Results for crystals of space group P3m1 that contain arsenic, band gaps

What follows is a table of band gaps for 7 crystals of space group P3m1 that contain arsenic, computed with B3LYP in PySCF. All calculations start from structures already relaxed with PBEsol. Mean atomic masses are taken from the formulas rather than calculated.

```
crystal   mean atomic mass (u)  band gap (eV)
Cd2AsCl                  83.80          0.000
Ga3SbAsP                 72.80          0.618
Ga2InAs3                 79.84          0.808
AlIn2As3                 80.23          1.301
Al3SbAsP                 51.43          1.833
AlGa2As3                 65.20          1.895
Al3SbAs2                 58.76          1.958
```

There is a tendency for band gap and mean atomic mass to move in opposite directions: where the band gap is larger, the mean atomic mass is usually lower. Against the tendency, AlIn2As3 and Ga3SbAsP stand the other way round in mean atomic mass: AlIn2As3 has the larger band gap (1.301 eV vs. 0.618 eV), but a mean atomic mass of 80.23 u, which is higher than 72.80 u. For the 4 entries that contain aluminium, the mean band gap comes to 1.747 eV. The remaining crystals average 0.475 eV. Of all entries, Al3SbAs2 shows the largest band gap, 1.958 eV, and Cd2AsCl the smallest, 0.000 eV.